## Table of transverse speed of sound and effective electron mass, crystals that contain scandium

16 crystals that contain scandium are listed below with their transverse speed of sound and effective electron mass. All values were calculated with PBEsol in VASP.

| crystal | structure | transverse speed of sound (km/s) | electron mass (mₑ) |
|---|---|---|---|
| ScGa2Cu3O6 | C2/m | 3.058 | 0.580 |
| La2LuScO6 | P-6m2 | 3.076 | 1.003 |
| ScGa2InO6 | P-3m1 | 3.718 | 0.296 |
| ScAlGa2O6 | R-3 | 4.485 | 0.389 |
| ScZn2Al3O8 | R-3m | 4.550 | 0.351 |
| ScGaIn2N4 | R-3m | 3.817 | 0.285 |
| Sc2GaInO6 | P-3m1 | 2.958 | 0.283 |
| Sc2Ag2TeSe3 | Fmm2 | 1.116 | 1.002 |
| YScAl2N4 | R-3m | 5.159 | 0.323 |
| Y2ScInN4 | P4mm | 3.789 | 0.208 |
| ScBO3 | R-3c | 4.832 | 1.421 |
| Sc3C2Br | P-3m1 | 4.073 | 0.340 |
| YScIn2N4 | P4mm | 3.998 | 0.280 |
| ScInAg2S4 | P2/m | 1.523 | 0.329 |
| ScAl2InN4 | P-42m | 3.926 | 0.269 |
| ScAlN2 | R-3m | 6.137 | 0.349 |

Sorting by the effective electron mass gives no recognizable order in the transverse speed of sound. YScAl2N4 and ScInAg2S4 have nearly the same effective electron mass (0.323 mₑ and 0.329 mₑ) but clearly different transverse speed of sound (5.159 km/s and 1.523 km/s).